**Results for antimony-doped crystals: substitution energy, change in volume per atom and density of states near the Fermi level**

The table covers 7 antimony-doped crystals. Its columns give the substitution energy, change in volume per atom and density of states near the Fermi level. Every value comes from a calculation with PBE in Quantum ESPRESSO 7.5.

<table>
<tr><th>crystal</th><th>crystal structure</th><th>defect</th><th>substitution energy (eV)</th><th>change in volume (%)</th><th>DOS within 0.4 eV of the Fermi level (states/eV per atom)</th></tr>
<tr><td>NbMoCN</td><td>P3m1</td><td>Sb-doped, cell of 36 atoms</td><td>5.4</td><td>1.49</td><td>0.349</td></tr>
<tr><td>W2MoSi4Ge2</td><td>Cm</td><td>Sb-doped, cell of 27 atoms</td><td>1.6</td><td>2.10</td><td>0.200</td></tr>
<tr><td>Ge3C</td><td>P-3m1</td><td>Sb-doped, cell of 32 atoms</td><td>1.4</td><td>2.40</td><td>0.184</td></tr>
<tr><td>Sn4As3P</td><td>Pm-3m</td><td>Sb-doped, cell of 32 atoms</td><td>0.2</td><td>0.14</td><td>0.370</td></tr>
<tr><td>SiGeSn2</td><td>R3m</td><td>Sb-doped, cell of 28 atoms</td><td>0.1</td><td>0.34</td><td>0.223</td></tr>
<tr><td>In</td><td>fcc</td><td>Sb-doped, cell of 27 atoms</td><td>0.0</td><td>0.30</td><td>0.456</td></tr>
<tr><td>RhO2</td><td>P4_2/mnm</td><td>Sb-doped, cell of 24 atoms</td><td>-1.5</td><td>2.04</td><td>0.520</td></tr>
</table>

The density of states near the Fermi level tends to fall as the substitution energy rises. It is mostly lower where the substitution energy is higher. Sb-doped NbMoCN and Sb-doped Ge3C break the tendency. With 5.4 eV, the substitution energy of Sb-doped NbMoCN is higher than the 1.4 eV of Sb-doped Ge3C. Its density of states near the Fermi level, 0.349 states/eV per atom, is higher than the 0.184 states/eV per atom of Sb-doped Ge3C. The crystals that contain germanium number 3. They have a mean density of states near the Fermi level of 0.202 states/eV per atom. For the rest it is 0.424 states/eV per atom. Defect energies refer to exchange of atoms with the pure elements. The defects are neutral.